We ran r2SCAN+SOC calculations in the unnamed code for 16 films that contain hafnium, and the table gives their work function and density of states near the Fermi level. All structures used here come from a prior relaxation with PBE.

| crystal | crystal structure | film | work function (eV) | DOS within 0.2 eV of the Fermi level (states/eV per atom) |
|---|---|---|---|---|
| HfTiSi2Ge2(110) | F222 | 8.7 Å | 4.02 | 0.5 |
| HfNb2N3(10-10) | – | 8 Å, Hf at the surface | 4.03 | 0.3 |
| HfTiN2(001) | Pmmn | 12.5 Å | 3.69 | 0.5 |
| HfTi3(110) | P4/mmm | 8.5 Å | 4.02 | 1.4 |
| ZrHfN(100) | Pmn2_1 | 8.2 Å | 3.19 | 0.7 |
| HfN(001) | rock salt | 18.2 Å | 2.17 | 0.3 |
| LiZr3Hf2(11-20) | – | 10 Å, Li at the surface | 3.16 | 1.0 |
| Hf2Nb3N5(11-20) | – | 8 Å, Hf at the surface | 4.05 | 0.6 |
| HfNbO4(100) | Pmmn | 3.6 Å | 3.36 | 0.2 |
| HfTaC2(11-20) | R-3m | 9.7 Å | 3.68 | 0.4 |
| HfPdBi(110) | I4mm | 9.6 Å | 3.97 | 0.6 |
| HfTiSi2(110) | Pmc2_1 | 9.0 Å | 3.37 | 0.7 |
| MgZr3Hf2(11-20) | – | 10 Å, Mg at the surface | 3.32 | 0.9 |
| Hf2TiCN2(001) | I4/mmm | 13.7 Å | 2.27 | 0.3 |
| HfTiCN(11-20) | R3m | 9.5 Å | 3.24 | 0.4 |
| Zr3Hf2Ga(11-20) | – | 10 Å, Ga at the surface | 3.60 | 1.2 |

For these crystals, the work function and the density of states near the Fermi level show no evident connection. HfNbO4(100) and HfTiSi2(110) have nearly the same work function (3.36 eV and 3.37 eV) but clearly different densities of states near the Fermi level: 0.2 states/eV per atom and 0.7 states/eV per atom.